# Calculated change in volume per atom and substitution energy for point defects in crystals that contain niobium

For 9 point defects in crystals that contain niobium, we calculated the change in volume per atom and substitution energy with PET-OMat-S, using UPET 0.3.1, and collect the results here.

| crystal | crystal structure | defect | change in volume (%) | substitution energy (eV) |
|---|---|---|---|---|
| NaNbS2 | P6_3/mmc | Li-doped, cell of 32 atoms | -1.22 | -0.174 |
| TaNbAl6 | Cmmm | Cu-doped, cell of 32 atoms | -0.64 | 0.383 |
| TiNbAl3Co3 | R-3m | Mn-doped, cell of 32 atoms | 0.62 | 0.175 |
| TiTaNb2C4 | P2/m | Hf-doped, cell of 32 atoms | 0.66 | -0.629 |
| Nb3Ga | Pm-3n | Sn-doped, cell of 32 atoms | 1.11 | 0.067 |
| NbSi3C4 | P3m1 | Al-doped, cell of 32 atoms | 1.22 | 0.409 |
| NbCr2 | cubic Laves | Sb-doped, cell of 24 atoms | 2.63 | 0.202 |
| Ta3NbC3 | R3m | P-doped, cell of 28 atoms | 2.85 | 1.726 |
| NaLiNb2O6 | R3 | Pb-doped, cell of 40 atoms | 5.20 | 2.491 |

On the whole, entries whose substitution energy is higher also show a larger change in volume per atom. Compare Cu-doped TaNbAl6 and Sn-doped Nb3Ga: Cu-doped TaNbAl6 has the higher substitution energy, 0.383 eV against 0.067 eV, yet its change in volume per atom of -0.64 % is smaller than the 1.11 % found for Sn-doped Nb3Ga. In this set, the substitution energy is highest for Pb-doped NaLiNb2O6 (2.491 eV) and lowest for Hf-doped TiTaNb2C4 (-0.629 eV). Energies of the defects, all neutral, refer to exchange of atoms with the pure elements.